The values in the table come from PBEsol calculations in Quantum ESPRESSO and give the surface energy, work function, density of states near the Fermi level and mean nearest-neighbour distance of 8 films that contain lithium.

```
crystal	crystal structure	film	surface energy (J/m²)	work function (eV)	DOS within 0.2 eV of the Fermi level (states/eV per atom)	mean nearest-neighbour distance (Å)
Li3Cd(110)	Fm-3m	7.0 Å	0.682	3.49	0.582	2.76
LiNiSeS(11-20)	P3m1	6.9 Å	0.672	4.89	0.516	2.27
Li2AgPb(110)	F-43m	4.7 Å	0.666	3.82	0.444	2.74
Li2GaPd(110)	F-43m	12.8 Å	1.064	3.79	0.432	2.54
LiCdAg2(110)	P4/mmm	9.1 Å	0.774	3.82	0.388	2.75
Li3In2(10-11)	R-3m	11.7 Å	0.776	3.37	0.318	2.85
LiAg2Sn(110)	Heusler	9.3 Å	0.733	4.19	0.284	2.78
LiC6(10-10)	P6/mmm	11.2 Å	4.119	5.56	0.280	1.51
```

Where the density of states near the Fermi level is higher, the surface energy is mostly lower. The tendency does not hold for Li2GaPd(110) and LiAg2Sn(110). With 0.432 states/eV per atom against 0.284 states/eV per atom, Li2GaPd(110) has the higher density of states near the Fermi level, yet its surface energy is higher: 1.064 J/m² against 0.733 J/m². The density of states near the Fermi level hardly separates LiAg2Sn(110) (0.284 states/eV per atom) from LiC6(10-10) (0.280 states/eV per atom), yet their surface energy does: 0.733 J/m² against 4.119 J/m².